Crystals that contain molybdenum: Fermi velocity and density of states near the Fermi level

The table below lists Fermi velocity and density of states near the Fermi level for 8 crystals that contain molybdenum, calculated with PBE in Quantum ESPRESSO. The structures had been relaxed with r2SCAN beforehand. Mean atomic mass is fixed by composition and is listed for reference, not as a result.

| crystal | structure | mean Fermi velocity (×10⁵ m/s) | DOS within 0.2 eV of the Fermi level (states/eV per atom) | mean atomic mass (u) |
|---|---|---|---|---|
| CuRhMo2 | P4mm | 2.273 | 1.22 | 90 |
| CuIrMo2 | P4mm | 2.218 | 1.22 | 112 |
| CuRuMo2 | P4mm | 2.508 | 1.03 | 89 |
| CuPtMo2 | P4mm | 2.771 | 0.74 | 113 |
| CuMo | P4/nmm | 4.105 | 0.62 | 80 |
| WMo3 | R-3m | 7.491 | 0.58 | 118 |
| ZrMoN2 | R-3m | 4.832 | 0.53 | 54 |
| NaMoSO | R3m | 4.463 | 0.42 | 42 |

The 5 crystals that contain copper have a mean density of states near the Fermi level of 0.97 states/eV per atom, the rest a mean of 0.51 states/eV per atom. As density of states near the Fermi level goes up, Fermi velocity mostly goes down: entries with a higher density of states near the Fermi level usually show a lower Fermi velocity. WMo3 and NaMoSO do not fit the tendency. The density of states near the Fermi level of WMo3 is higher (0.58 states/eV per atom against 0.42 states/eV per atom), while its Fermi velocity is higher (7.491 ×10⁵ m/s against 4.463 ×10⁵ m/s).